**Computed maximum zone-centre phonon frequency without LO shift, Poisson's ratio and band gap for crystals of space group R-3m**

For 11 crystals of space group R-3m, the maximum zone-centre phonon frequency without LO shift, Poisson's ratio and band gap were calculated with PBE, using SIESTA, and are collected in the table.

\begin{tabular}{lrrr}
\hline
crystal & max. phonon at Γ, no LO shift (cm⁻¹) & Poisson's ratio & band gap (eV) \\
\hline
SrCdF4 & 315.1 & 0.3433 & 4.0 \\
ZrHf & 120.9 & 0.3338 & 0.0 \\
Na6ZnGa2 & 229.0 & 0.3142 & 0.0 \\
CdSnS2 & 234.9 & 0.3128 & 0.4 \\
BaSnS2 & 226.1 & 0.2748 & 1.4 \\
KYF4 & 441.6 & 0.2713 & 7.1 \\
Ti2Al3 & 348.5 & 0.2609 & 0.0 \\
ZnGeN2 & 612.3 & 0.2604 & 0.6 \\
Na2Sn2O3 & 679.9 & 0.2567 & 1.6 \\
MgZnSe2 & 261.4 & 0.2362 & 0.5 \\
RbKH2 & 725.8 & 0.2080 & 3.1 \\
\hline
\end{tabular}

In general, the Poisson's ratio is lower where the maximum zone-centre phonon frequency without LO shift is higher. Not all crystals follow this pattern. For SrCdF4, the maximum zone-centre phonon frequency without LO shift is 315.1 cm⁻¹ and thus higher than the 226.1 cm⁻¹ of BaSnS2, while the Poisson's ratio of SrCdF4 (0.3433) is higher than that of BaSnS2 (0.2748).